### Maximum gap near the Fermi level and outward shift of the neighbours of point defects in crystals that contain sulfur

Below are 7 point defects in crystals that contain sulfur. For each one, the table shows the maximum gap near the Fermi level and outward shift of the neighbours that come out of our PBE calculations in VASP 6.6.1.

\begin{tabular}{lrrrr}
\hline
crystal & crystal structure & defect & max. gap near the Fermi level (eV) & mean outward shift of neighbours (Å) \\
\hline
TiSn3S8 & R-3m & Sn vacancy, cell of 23 atoms & 0.779 & -0.2 \\
KSbS2 & C2/c & S-on-Sb antisite, cell of 32 atoms & 0.859 & -0.1 \\
Zn4CdSeS4 & R3m & S vacancy (site 1 of 4), cell of 29 atoms & 0.951 & -0.2 \\
Sn2Pb3SeS4 & Cm & Pb vacancy (site 3 of 3), cell of 29 atoms & 0.382 & 0.2 \\
TiSn3Se2S6 & Cm & Sn vacancy (next to 5 S and 1 Se), cell of 23 atoms & 0.565 & -0.1 \\
Sc4Se3S3 & – & Se-on-S antisite (6-fold site), sheet, cell of 20 atoms & 1.476 & 0.0 \\
CaS & I4/mmm & S vacancy, −1.5\% biaxial strain in the (001) plane, cell of 31 atoms & 2.082 & 0.0 \\
\hline
\end{tabular}

If we scan the maximum gap near the Fermi level column, the S vacancy in CaS comes out on top and the Pb vacancy in Sn2Pb3SeS4 ends up at the bottom. In this table, outward shift of the neighbours and maximum gap near the Fermi level don't track each other in any clear way. If we split the table, the 3 crystals that contain tin average 0.575 eV in maximum gap near the Fermi level, while the rest average 1.342 eV.